Here we summarize evGW0@r2SCAN calculations in VASP 6.6.1 of the minimum direct gaps for 9 crystals of space group P3m1. Before these calculations, all structures had been relaxed with HSE06. Note that the mean atomic mass comes from the formula alone, not from the calculations.

| crystal | mean atomic mass (u) | minimum direct gap (eV) |
|---|---|---|
| GaAlP2 | 39.66 | 2.7 |
| InAlN2 | 42.45 | 2.3 |
| SrGaSiH | 46.61 | 1.8 |
| AlGa2N3 | 34.74 | 4.2 |
| AlInP2 | 50.94 | 2.6 |
| GaAlSb2 | 85.06 | 1.1 |
| InAlSb2 | 96.33 | 1.3 |
| GaAlAs2 | 61.64 | 1.8 |
| AlInAs2 | 72.91 | 1.6 |

Of all the crystals listed, AlGa2N3 has the largest minimum direct gap (4.2 eV) and GaAlSb2 the smallest (1.1 eV). The mean atomic mass and the minimum direct gap tend to move in opposite directions, so a higher mean atomic mass usually comes with a smaller minimum direct gap. The trend does not hold for AlInP2 and InAlN2. With 50.94 u against 42.45 u, AlInP2 has the higher mean atomic mass, and still its minimum direct gap, at 2.6 eV, is larger than that of InAlN2, at 2.3 eV. Along GaAlP2 2.7 eV, GaAlAs2 1.8 eV, GaAlSb2 1.1 eV, where one element moves down its group and the rest stays the same, the minimum direct gap goes down at every step.